The table lists the work function, density of states near the Fermi level and mean nearest-neighbour distance of 16 films with (311) faces, calculated with r2SCAN in the unnamed plane-wave code.

```
crystal,crystal structure,film,work function (eV),DOS within 0.2 eV of the Fermi level (states/eV per atom),mean nearest-neighbour distance (Å)
ThB6(311),Pm-3m,4.9 Å,4.249,0.2,1.812
Ni3Si(311),Cu3Au type,5.2 Å,4.661,0.8,2.305
Ni3Ge(311),Cu3Au type,4.3 Å,4.770,1.0,2.340
FeNi3(311),Cu3Au type,5.3 Å,4.375,0.8,2.389
MnNi3(311),Cu3Au type,6.3 Å,4.294,0.7,2.417
Co3Rh(311),Cu3Au type,5.4 Å,4.492,0.8,2.431
Al3NiPt2(311),–,"7 Å, Ni at the surface",4.152,0.4,2.462
Cu(311),fcc,10.7 Å,4.468,0.3,2.477
GaFe3(311),Cu3Au type,6.5 Å,4.380,0.7,2.477
Al2Pt(311),antifluorite,14.2 Å,4.415,0.4,2.506
Fe3Pt(311),Cu3Au type,6.6 Å,4.377,0.8,2.512
Al3InPt2(311),–,"7 Å, In at the surface",4.391,0.5,2.512
VIr3(311),Cu3Au type,6.9 Å,4.782,1.0,2.524
CuAu3(311),Cu3Au type,7.2 Å,4.945,0.3,2.638
InPt3(311),Cu3Au type,7.2 Å,4.937,0.8,2.716
LiAl3(311),Cu3Au type,12.1 Å,4.021,0.3,2.750
```

Among the entries, the largest mean nearest-neighbour distance belongs to LiAl3(311), at 2.750 Å, and the smallest to ThB6(311), at 1.812 Å. The table reveals no consistent connection between work function and mean nearest-neighbour distance.